**Table of mean nearest-neighbour distance, formation energy and band gap for crystals that contain lutetium**

I calculated mean nearest-neighbour distance, formation energy and band gap for 10 crystals that contain lutetium with RPBE, using VASP. The results are collected in the table below.

| crystal | structure | mean nearest-neighbour distance (Å) | formation energy (eV/atom) | band gap (eV) |
|---|---|---|---|---|
| LaLuAl2O6 | R32 | 2.007 | −3.081 | 4.888 |
| LuYIr6C4 | P6/mmm | 2.365 | 0.102 | 0.000 |
| LuYIr6BC3 | P-6m2 | 2.357 | −0.096 | 0.000 |
| LuYIr6B4 | P6/mmm | 2.389 | −0.675 | 0.000 |
| LuScN2 | P4/mmm | 2.337 | −1.693 | 0.168 |
| LuTaO4 | P-4m2 | 2.082 | −2.909 | 2.515 |
| LaLu2YO6 | P4/mmm | 2.286 | −2.894 | 2.112 |
| LuYIr6B2C2 | P-6m2 | 2.377 | −0.293 | 0.000 |
| LuYIr6B3C | P-6m2 | 2.370 | −0.487 | 0.000 |
| Na2LaLuO4 | I-4m2 | 2.325 | −2.624 | 3.547 |

As a rule, the band gap is smaller where the mean nearest-neighbour distance is larger, though not in every case. An exception is Na2LaLuO4: its mean nearest-neighbour distance (2.325 Å) is larger than that of LuTaO4 (2.082 Å), yet its band gap (3.547 eV) is larger than that of LuTaO4 (2.515 eV). The largest value of mean nearest-neighbour distance in this set, 2.389 Å, is that of LuYIr6B4. The smallest, 2.007 Å, is that of LaLuAl2O6. The mean nearest-neighbour distance hardly separates LuScN2 from Na2LaLuO4 (2.337 Å against 2.325 Å). The band gap, however, does: 0.168 eV for LuScN2, 3.547 eV for Na2LaLuO4. The results do not establish that all of these crystals can be made. Some of them are only known on paper.